## Selected crystals that contain cobalt: calculated densities

The 16 crystals that contain cobalt below are listed with their densities, computed by optB88-vdW in SIESTA. Mean atomic mass: computed from the formula, independent of the calculations.

| crystal | mean atomic mass (u) | density (g/cm³) |
|---|---|---|
| CoCl2 (R-3m) | 43.28 | 3.5 |
| CoIr (P4/mmm) | 125.58 | 16.5 |
| GaCo (CsCl type) | 64.33 | 8.8 |
| InCoCu (P3m1) | 79.10 | 8.5 |
| CoNiPd2Si4 (P4mm) | 55.35 | 6.9 |
| CoNiPd2Si4 (P2_1/m) | 55.35 | 6.9 |
| Y2CoAg (P4/mmm) | 86.15 | 6.8 |
| CoNiSi4 (P4/mmm) | 38.33 | 4.8 |
| NaCoCuS2 (P3m1) | 41.92 | 4.1 |
| TaCo3 (Cu3Au type) | 89.44 | 12.4 |
| CoH2O2 (P-3m1) | 18.59 | 4.0 |
| FeCoO4 (P2/m) | 29.80 | 5.0 |
| CoCl2 (fluorite) | 43.28 | 3.8 |
| CoNi3Pt2Si6 (P4mm) | 66.14 | 8.4 |
| Co4NiSi10 (C2/m) | 38.35 | 4.8 |
| Ti3Co3SiGe2 (P-6) | 54.86 | 6.7 |

The density ranges from 3.5 g/cm³ for CoCl2 (R-3m) to 16.5 g/cm³ for CoIr. The table shows a broad positive relation between mean atomic mass and density: a higher mean atomic mass usually accompanies a higher density. The trend does not hold for CoCl2 (R-3m) relative to FeCoO4: mean atomic mass 43.28 u against 29.80 u, density 3.5 g/cm³ against 5.0 g/cm³. The crystal with the higher mean atomic mass thus has the lower density. Density is the mean atomic mass divided by the volume per atom. For CoCl2 (R-3m) the volume per atom is 20.505 Å³, for FeCoO4 it is 9.931 Å³. This difference outweighs the heavier atoms of CoCl2 (R-3m), so CoCl2 (R-3m) is the less dense crystal.